### Data set of films with (10-10) faces: net spin moment per atom, surface energy, density of states near the Fermi level and mean nearest-neighbour distance

For 10 films with (10-10) faces we calculated the net spin moment per atom, surface energy, density of states near the Fermi level and mean nearest-neighbour distance with PBE, using Quantum ESPRESSO, and collected the results in the table below.

\begin{tabular}{lrrrrrr}
\hline
crystal & crystal structure & film & net moment per atom (μB) & surface energy (J/m²) & DOS within 0.2 eV of the Fermi level (states/eV per atom) & mean nearest-neighbour distance (Å) \\
\hline
CoRh(10-10) & R-3m & 4.6 Å & 1.42 & 2.19 & 1.44 & 2.457 \\
FeNi(10-10) & R-3m & 3.6 Å & 1.82 & 2.23 & 1.21 & 2.414 \\
CrSb(10-10) & NiAs type & 3.5 Å & 1.57 & 0.90 & 1.03 & 2.688 \\
Co(10-10) & hcp & 10.8 Å & 1.67 & 2.28 & 0.95 & 2.449 \\
CoCu(10-10) & P-3m1 & 4.4 Å & 0.88 & 1.81 & 0.90 & 2.452 \\
ZnCo(10-10) & P6/mmm & 15.5 Å & 0.68 & 1.29 & 0.80 & 2.453 \\
TiFeS2(10-10) & P-3m1 & 11.6 Å & 0.57 & 0.56 & 0.73 & 2.352 \\
AlCo(10-10) & R-3m & 4.7 Å & 0.45 & 1.52 & 0.71 & 2.386 \\
NbMnP2(10-10) & P-3m1 & 8.6 Å & 0.74 & 1.41 & 0.67 & 2.387 \\
MnZnTe2(10-10) & P-3m1 & 7.1 Å & 1.20 & 0.21 & 0.40 & 2.776 \\
\hline
\end{tabular}

As a rule, the density of states near the Fermi level is higher where the net spin moment per atom is larger. This is a tendency, not a strict law. MnZnTe2(10-10) and ZnCo(10-10) go against this tendency. MnZnTe2(10-10) has the larger net spin moment per atom of the two (1.20 μB against 0.68 μB), yet its density of states near the Fermi level (0.40 states/eV per atom) is lower than that of ZnCo(10-10) (0.80 states/eV per atom). Co(10-10) and CoRh(10-10) also go against the tendency. The net spin moment per atom of Co(10-10) is 1.67 μB and that of CoRh(10-10) is 1.42 μB, while their densities of states near the Fermi level are 0.95 states/eV per atom and 1.44 states/eV per atom, so the density of states near the Fermi level of Co(10-10) is lower. The net spin moment per atom ranges from 0.45 μB for AlCo(10-10) to 1.82 μB for FeNi(10-10).